# Longitudinal speed of sound, Poisson's ratio and Debye temperature across crystals that contain strontium

The table below collects the longitudinal speed of sound, Poisson's ratio and Debye temperature for 7 crystals that contain strontium, computed with PBEsol+D3(BJ) in SIESTA 5.4.2. Unlike the other columns, the mean atomic mass follows from the formula alone.

| crystal | longitudinal speed of sound (km/s) | Poisson's ratio | mean atomic mass (u) | elastic Debye temperature (K) |
|---|---|---|---|---|
| BaSrAgSbO6 (I-4) | 5.3 | 0.3513 | 55.06 | 352 |
| SrBiSbO6 (P312) | 4.8 | 0.3079 | 57.15 | 336 |
| SrO (rock salt) | 6.0 | 0.2316 | 51.81 | 463 |
| Sr3MgO4 (Pm-3m) | 6.5 | 0.2284 | 43.90 | 515 |
| SrMgO2 (P4/mmm) | 7.2 | 0.2217 | 35.98 | 591 |
| SrMg3O4 (Pm-3m) | 7.9 | 0.2019 | 28.07 | 701 |
| Sr6SnPbO2 (Fm-3m) | 4.5 | 0.1799 | 88.36 | 312 |

If we look down the Debye temperature column, SrMg3O4 has the highest Debye temperature, 701 K, while Sr6SnPbO2 has the lowest Debye temperature, 312 K. Sort the crystals by Debye temperature and by longitudinal speed of sound, and you get exactly the same order, with no exceptions. The 3 crystals that contain magnesium have a mean Debye temperature of 602 K, and the rest a mean of 366 K. Whether all of these crystals can be made is not something these calculations show, and some are known only on paper.